Table of minimum direct gap, volume per atom, density and formation energy for crystals that contain tellurium

The table lists the minimum direct gap, volume per atom, density and formation energy of 17 crystals that contain tellurium, as calculated with HSE06 in VASP.

```
crystal             minimum direct gap (eV)  volume per atom (Å³)  density (g/cm³)  formation energy (eV/atom)
Cd3PbTe4 (P-43m)                        2.1                 38.43             5.70                     -0.4662
GaInCdTe4 (I-4)                         1.8                 34.27             5.59                     -0.4982
In4GeSb2Te (I-42m)                      0.3                 33.99             5.51                     -0.2213
Sn3PbTe4 (Pm-3m)                        0.2                 32.71             6.81                     -0.3137
Li2SnTe3 (Imm2)                         1.3                 32.44             4.40                     -0.6788
MgBeCd2Te4 (P3m1)                       2.1                 31.61             5.05                     -0.5973
MgAg2SiTe4 (I-4)                        1.8                 31.35             5.16                     -0.3930
In2TeSe (Fmmm)                          0.4                 31.06             5.83                     -0.4410
Li2GeTe3 (Imm2)                         0.7                 30.14             4.31                     -0.5969
In3AuP2Te2 (P-4m2)                      0.2                 29.21             6.10                     -0.3032
Ag2HgSiTeSe3 (Cm)                       0.9                 27.33             6.14                     -0.3195
Ge4Te3Se (Cm)                           0.7                 26.54             5.88                     -0.0785
Mg3ZnTeSe2S (Amm2)                      1.8                 26.18             3.61                     -1.1376
ZnTe (P6_422)                           1.3                 26.06             6.15                     -0.4496
Li2Ga2TeSe3 (C2)                        2.9                 24.89             4.32                     -0.9667
Mg5TeSe4 (I4/m)                         2.4                 21.47             4.37                     -1.2948
Li2Ga2TeO3 (C2)                         3.0                 17.26             3.96                     -1.6709
```

At the top of the range in density stands Sn3PbTe4 with 6.81 g/cm³. At the bottom stands Mg3ZnTeSe2S with 3.61 g/cm³. Where the density is higher, the formation energy is usually higher too. Not all crystals follow this pattern. For ZnTe, the density is 6.15 g/cm³ and thus higher than the 5.51 g/cm³ of In4GeSb2Te, while the formation energy of ZnTe (-0.4496 eV/atom) is lower than that of In4GeSb2Te (-0.2213 eV/atom).